Crystals of three elements: effective electron mass and band gap

The workflow computed effective electron mass and band gap for 8 crystals of three elements. It used LDA as the method and CP2K 2026.2 as the program. The results are collected in the following table. The calculations start from structures that had already been relaxed with HSE06. The mean atomic mass is not a calculated result. It follows directly from the chemical formula.

```
crystal,structure,mean atomic mass (u),electron mass (mₑ),band gap (eV)
Bi2SeO6,Ccce,66,0.441,2.006
LaBiO4,C2/c,69,0.361,1.060
GeSn4Te5,I4,119,0.165,0.540
MgSiAs2,I-42d,51,0.340,1.435
MgVO3,Cmcm,25,2.038,0.673
MgSiSb2,I-42d,74,0.079,0.916
CdCN2,R-3m,38,0.646,2.185
HgCN2,R-3m,60,0.483,0.589
```

The effective electron mass is largest for MgVO3 (2.038 mₑ) and smallest for MgSiSb2 (0.079 mₑ). Sorting by mean atomic mass gives a rough picture of the effective electron mass. Crystals with a higher mean atomic mass mostly have a smaller effective electron mass.

Bi2SeO6 and MgSiAs2 are an example of an exception. Although the mean atomic mass of Bi2SeO6 is higher, at 66 u against 51 u, its effective electron mass is larger, at 0.441 mₑ against 0.340 mₑ. Of the crystals in the table, 3 contain oxygen. Their mean effective electron mass is 0.947 mₑ. For the rest the mean is 0.343 mₑ.